Maximum atomic spin moment, density and volume per atom in a set of crystals that contain chromium

Using VASP 6.6.1 at the PBE level, I obtained the maximum atomic spin moment, density and volume per atom for 15 crystals that contain chromium, as tabulated below. I list the mean atomic mass for reference. It follows from the chemical formula rather than from the calculations.

```
crystal	structure	mean atomic mass (u)	max. spin moment of an atom (μB)	density (g/cm³)	volume per atom (Å³)
CrWSb2	P-6m2	119.84	2.8	10.116	19.672
CsCrP2Te7	C2	103.64	2.8	4.280	40.209
CrNiTe2	R3m	91.47	3.3	5.810	26.145
Cr2BiP	P-6m2	85.99	2.9	7.784	18.345
CrSe	wurtzite	65.48	3.7	4.438	24.501
CrFe2Ni	P4mm	55.59	2.3	8.164	11.308
CrCu2SnS4	I-42m	53.25	2.3	4.277	20.678
TaCrO4	Cmcm	49.49	2.8	6.318	13.008
NaCrSeS	R3m	46.50	3.0	3.950	19.550
SrCrO2	P4/mmm	42.90	3.0	5.183	13.745
ZrCr3N4	Cmmm	37.91	2.7	6.383	9.860
NaCrS2	R-3m	34.78	2.9	3.196	18.071
CrFeO3	R3c	31.17	3.6	5.230	9.895
VCrO3	R-3	30.19	2.5	5.053	9.920
TiCrO4	Cmmm	27.31	2.1	4.435	10.225
```

Crystals with a higher mean atomic mass tend to have a larger volume per atom as well. An exception: Cr2BiP has a higher mean atomic mass than CrCu2SnS4 (85.99 u against 53.25 u), yet its volume per atom of 18.345 Å³ is smaller than the 20.678 Å³ of CrCu2SnS4. I find a mean volume per atom of 11.359 Å³ for the 5 crystals that contain oxygen, and of 20.834 Å³ for all others. I find the largest volume per atom for CsCrP2Te7 and the smallest for ZrCr3N4, at 40.209 Å³ and 9.860 Å³ respectively.